# The maximum atomic spin moment and maximum gap near the Fermi level of silicon vacancies

The table below gives the maximum atomic spin moment and maximum gap near the Fermi level of 7 silicon vacancies, calculated with HSE06 in VASP. The structures used here had already been relaxed with another method, PBEsol.

| crystal | crystal structure | defect | max. spin moment of an atom (μB) | max. gap near the Fermi level (eV) |
|---|---|---|---|---|
| ZrHfSi2O8 | I-4 | Si vacancy (site 2 of 2), cell of 23 atoms | 0.7 | 3.3 |
| Si3Ge3N8 | C2 | Si vacancy (site 1 of 2), cell of 27 atoms | 0.6 | 1.9 |
| SnSiO4 | Cmmm | Si vacancy, +2% biaxial strain in the (001) plane, cell of 23 atoms | 0.7 | 1.8 |
| TiSiO4 | Cmmm | Si vacancy, cell of 23 atoms | 1.0 | 1.6 |
| SiO2 | P4_12_12 | Si vacancy, cell of 23 atoms | 0.8 | 3.7 |
| Si5GeN8 | I-4 | Si vacancy (site 2 of 2), cell of 27 atoms | 0.5 | 2.6 |
| Si3N4 | P6_3/m | Si vacancy, cell of 41 atoms | 0.8 | 3.8 |

Knowing the maximum atomic spin moment of a crystal here tells you little about its maximum gap near the Fermi level.